Here are 21 point defects in crystals that contain tellurium with their maximum gap near the Fermi level and distance to the site's neighbours. Every value was computed with r2SCAN, and the runs were done in GPAW 26.7.0.

| crystal | crystal structure | defect | max. gap near the Fermi level (eV) | mean distance to neighbours (Å) |
|---|---|---|---|---|
| MgHgTeSe | P3m1 | 25% Al | 0.3 | 2.6057 |
| Zn4Cd4Te5Se3 | Pm | 25% Ga | 0.3 | 2.7615 |
| Te | P3_121 | 11.1% Ca | 0.3 | 3.1597 |
| CdCu2SnTe4 | I-42m | 25% S | 0.4 | 2.4217 |
| ZnCdHgTe3 | P3m1 | In-doped, cell of 24 atoms | 0.4 | 2.8756 |
| ZnCdTeSe | Pmm2 | 25% In | 0.5 | 2.8087 |
| WTe2 | – | 12.5% Sb, sheet | 0.5 | 2.7645 |
| MoTe2 | – | 12.5% As, sheet | 0.6 | 2.5295 |
| Li2Cu2TeSe | P4mm | Bi-doped, cell of 24 atoms | 0.6 | 2.7952 |
| GeTe | R3m | Na-doped, cell of 32 atoms | 0.6 | 3.1071 |
| GaSb3Te2Se4 | – | Br-doped, sheet, cell of 20 atoms | 0.7 | 3.1133 |
| BaTe2 | I4/mcm | 25% Cs | 0.7 | 3.8190 |
| Na2Ag2TeSe | P4mm | Br-doped, cell of 24 atoms | 0.8 | 3.3405 |
| Sb2Te3 | – | 16.7% P, sheet | 0.8 | 2.6483 |
| GeSb2Te4 | – | 25% Pb, sheet | 0.8 | 3.2136 |
| Cd3Te2Se | P31m | 8.33% As | 0.8 | 2.5931 |
| Cd4Te3Se | R3m | Sb-doped, cell of 32 atoms | 0.8 | 2.7710 |
| ZnTe | P6_422 | 8.33% As | 0.9 | 2.4388 |
| In2HgTe4 | I-4 | 25% Zr | 0.9 | 2.7748 |
| CdTe | zinc blende | 25% Si | 1.3 | 2.5883 |
| ZnCdTe2 | R3m | 14.3% Al | 1.4 | 2.6544 |

The distance to the site's neighbours spans from 2.4217 Å for CdCu2SnTe4 with 25% S up to 3.8190 Å for BaTe2 with 25% Cs. Across this set, knowing the maximum gap near the Fermi level of a crystal says little about its distance to the site's neighbours.